Computed formation energy and mean nearest-neighbour distance for crystals that contain cadmium

We worked through 12 crystals that contain cadmium in VASP, computing the formation energy and mean nearest-neighbour distance of each with PBEsol, and the results went into the table below.

```
crystal,formation energy (eV/atom),mean nearest-neighbour distance (Å)
MgCd7O8 (Pm),-1.211,2.137
CdFe2Co4Si (R-3m),-0.109,2.358
CdTiO3 (Pnma),-2.338,2.021
Mg5CdO6 (Cm),-2.413,1.988
Mg2ZnCdTe2O2 (Pm),-1.172,2.196
YCdPb (half-Heusler),-0.177,3.006
Cd2Hg5Se7 (R3m),-0.300,2.652
Cd4Hg4Te7Se (P3m1),-0.265,2.765
MgZnCd2TeS3 (P1),-0.744,2.433
HfCd2GeO6 (R3),-2.061,1.982
Cd4PbSe2S3 (I4mm),-0.471,2.679
Zn3CdO4 (Pm),-1.349,1.991
```

On the whole, formation energy and mean nearest-neighbour distance moved together here. Where the formation energy was higher, the mean nearest-neighbour distance was mostly larger. One exception was CdFe2Co4Si against Cd4PbSe2S3. CdFe2Co4Si had the higher formation energy (-0.109 eV/atom against -0.471 eV/atom), yet its mean nearest-neighbour distance was smaller, 2.358 Å against 2.679 Å. CdFe2Co4Si stood out with the highest formation energy of the set, -0.109 eV/atom, and Mg5CdO6 with the lowest formation energy, -2.413 eV/atom. We grouped together the 6 crystals that contain oxygen. Their formation energy averaged -1.757 eV/atom, while the other crystals averaged -0.344 eV/atom.